Overview of films with (010) faces with calculated minimum direct gap, electron affinity and mean nearest-neighbour distance

The values in this table come from r2SCAN+D4 calculations in the unnamed code and cover the minimum direct gap, electron affinity and mean nearest-neighbour distance of 9 films with (010) faces.

```
crystal           crystal structure    film  minimum direct gap (eV)  electron affinity (eV)  mean nearest-neighbour distance (Å)
CsCN(010)                      Amm2   8.6 Å                    5.395                   0.970                                 1.86
Li3Al2GaO6(010)                C2/m   4.3 Å                    3.074                   2.570                                 1.85
Mg2Zn3Te5(010)                  R3m   8.7 Å                    2.734                   3.021                                 2.64
ZnBe3TeSe2S(010)                 Cm  15.2 Å                    2.108                   3.788                                 2.21
SrZnO2(010)                    Pnma   6.6 Å                    2.094                   2.945                                 2.04
AlGaAsP(010)                     Cm  17.7 Å                    1.861                   4.234                                 2.37
AlGaIn2P4(010)                   Cm  10.0 Å                    1.730                   4.206                                 2.39
Ga4CdBi4S(010)                  R3m   8.9 Å                    0.777                   3.755                                 2.62
ZnCd3O4(010)                   C2/m   4.9 Å                    0.241                   4.620                                 2.03
```

ZnCd3O4(010) marks the lower end of the minimum direct gap values with 0.241 eV, and CsCN(010) the upper end with 5.395 eV. Crystals with a larger electron affinity mostly have a smaller minimum direct gap. AlGaAsP(010) departs from this tendency: its electron affinity is larger than that of Ga4CdBi4S(010) (4.234 eV against 3.755 eV), yet its minimum direct gap is larger (1.861 eV against 0.777 eV).